For this table I ran VASP 6.6.1 with PBE+D3(BJ) on 12 hydrogen interstitials in crystals that contain tellurium and took their maximum shift of a host atom and defect formation energy from the output.

```
crystal,crystal structure,defect,max. shift of a host atom (Å),defect formation energy (eV)
Bi2Sb2Te3Se3,R3m,"H interstitial, cell of 31 atoms",0.23,1.20
Mo2TeSe3,P3m1,"H interstitial, cell of 25 atoms",0.04,1.01
Te,P3_121,"H interstitial, cell of 28 atoms",0.44,0.99
Sb2TeSe2,R-3m,"H interstitial, +1% biaxial strain in the (0001) plane, cell of 36 atoms",0.26,0.95
Hf2Te2SeS,P3m1,"H interstitial, cell of 25 atoms",0.15,0.77
Pt2TeSe2S,Pm,"H interstitial, cell of 25 atoms",0.49,0.66
HfTiTe4,P-3m1,"H interstitial, cell of 25 atoms",0.26,0.48
HfTe2,CdI2 type,"H interstitial, cell of 28 atoms",0.29,0.39
ZrTe2,CdI2 type,"H interstitial, cell of 28 atoms",0.27,0.37
Al2TeC,R3m,"H interstitial, cell of 29 atoms",0.82,-0.09
VMoTe2S2,P3m1,"H interstitial, cell of 25 atoms",0.07,-0.17
Ta2W2Te3Se5,P3m1,"H interstitial, cell of 37 atoms",0.05,-0.99
```

Defect formation energy and maximum shift of a host atom don't seem to be connected here in any obvious way. The H interstitial in Bi2Sb2Te3Se3 comes out on top in defect formation energy at 1.20 eV, while the H interstitial in Ta2W2Te3Se5 sits at the bottom with -0.99 eV. The defects are neutral, and their energies are for atoms exchanged with the pure elements.